Crystals of space group Pm that contain oxygen compared by band gaps

Calculations with PBE, run in CP2K, supplied the band gaps of the 19 crystals of space group Pm that contain oxygen collected in the table below. Before these calculations, the crystal structures had been relaxed with a different method, PBEsol. Unlike the other columns, the mean atomic mass needs no calculation of this kind, since it comes straight from the formula.

\begin{tabular}{lrr}
\hline
crystal & band gap (eV) & mean atomic mass (u) \\
\hline
La2LuYO6 & 3.955 & 63.77 \\
LiNbBi2O6 & 2.498 & 61.38 \\
Ta3VO10 & 1.437 & 53.84 \\
BaCaSn2O6 & 0.977 & 51.08 \\
TaNbO5 & 1.719 & 50.55 \\
ZrHfNb2O8 & 0.000 & 48.63 \\
Zn3CdO4 & 0.355 & 46.57 \\
TiNb2WO8 & 0.000 & 45.46 \\
TaVO5 & 0.786 & 44.56 \\
TiWO5 & 1.236 & 44.53 \\
Ti2NbWO8 & 0.000 & 41.71 \\
ZrHfV2O8 & 0.000 & 41.63 \\
Ti2TaNbO8 & 0.000 & 41.47 \\
ZrHfTiVO8 & 0.282 & 41.38 \\
TiV2WO8 & 0.000 & 38.47 \\
NaNbO3 & 2.026 & 32.78 \\
Na2TeH2O & 1.420 & 31.93 \\
K2NbVO6 & 0.820 & 31.80 \\
ZrSi3O8 & 4.019 & 25.29 \\
\hline
\end{tabular}

The band gap and the mean atomic mass show no clear connection in this table. La2LuYO6 and ZrSi3O8 are almost identical in band gap, at 3.955 eV and 4.019 eV, yet their mean atomic mass differs clearly: 63.77 u against 25.29 u. Averaged over the 6 crystals that contain titanium, the band gap comes to 0.253 eV. The remaining crystals average 1.539 eV.